For this exercise I calculated the minimum direct gaps of 10 crystals of three elements with PBEsol, running GPAW 26.7.0, and collected the results in the table below. I took crystal structures that had already been relaxed with LDA. I did not calculate the mean atomic mass. It comes directly from the chemical formula.

| crystal | structure | minimum direct gap (eV) | mean atomic mass (u) |
|---|---|---|---|
| Hf3TiO8 | Pmm2 | 2.8 | 59.3 |
| PbClF | half-Heusler | 4.0 | 87.2 |
| Sc2AlN3 | C2/m | 1.2 | 26.5 |
| LiZnSb | P6_3mc | 0.5 | 64.7 |
| Ga5InN6 | P-3m1 | 0.7 | 45.6 |
| LiNO3 | R-3c | 3.6 | 13.8 |
| ZrTiO4 | Pc | 3.0 | 33.8 |
| GaAlSb2 | P3m1 | 0.3 | 85.1 |
| BaClF | half-Heusler | 6.1 | 63.9 |
| BaZrO3 | cubic perovskite | 3.3 | 55.3 |

No crystal in the table has a minimum direct gap above that of BaClF (6.1 eV) or below that of GaAlSb2 (0.3 eV). The minimum direct gap and mean atomic mass columns show no clear relation to each other.